The table below lists the calculated longitudinal speed of sound, Young's modulus and transverse speed of sound of 12 crystals that contain indium. All values were obtained with SevenNet-l3i5 in SevenNet 0.13.0.

| crystal | longitudinal speed of sound (km/s) | Young's modulus (GPa) | transverse speed of sound (km/s) |
|---|---|---|---|
| Sc2GaInN4 (Cmmm) | 7.377 | 263.7 | 4.182 |
| AlGaIn2O6 (P-6m2) | 6.726 | 199.6 | 3.560 |
| In4Si2GeSnO14 (Cm) | 5.720 | 119.7 | 2.931 |
| GaIn5N6 (R3) | 5.593 | 145.7 | 2.899 |
| Ga3InCd2O8 (R-3m) | 5.812 | 135.3 | 2.799 |
| InP (wurtzite) | 4.847 | 88.8 | 2.781 |
| Ti5In2CoN2 (I4/mmm) | 5.626 | 131.5 | 2.749 |
| In4As3P (P-43m) | 3.972 | 61.9 | 2.158 |
| In6As5P (P3m1) | 3.929 | 59.7 | 2.101 |
| GaInAsN (Pm) | 4.070 | 61.2 | 1.957 |
| Ga2In3Sb5 (C2) | 3.144 | 38.0 | 1.638 |
| RbIn6Ni4 (P-6m2) | 3.327 | 47.0 | 1.507 |

A higher longitudinal speed of sound usually goes along with a higher Young's modulus, although the pattern is not strict. The trend fails for In4Si2GeSnO14 against GaIn5N6: In4Si2GeSnO14 leads in longitudinal speed of sound (5.720 km/s against 5.593 km/s), but its Young's modulus is lower (119.7 GPa against 145.7 GPa). For the 3 members of the table that contain arsenic, the mean Young's modulus comes to 60.9 GPa. The other crystals reach a mean of 129.9 GPa. The highest Young's modulus in the table belongs to Sc2GaInN4 (263.7 GPa), the lowest to Ga2In3Sb5 (38.0 GPa). A calculation of this type cannot establish that a crystal can be made, and some of those considered here are so far known only from theory.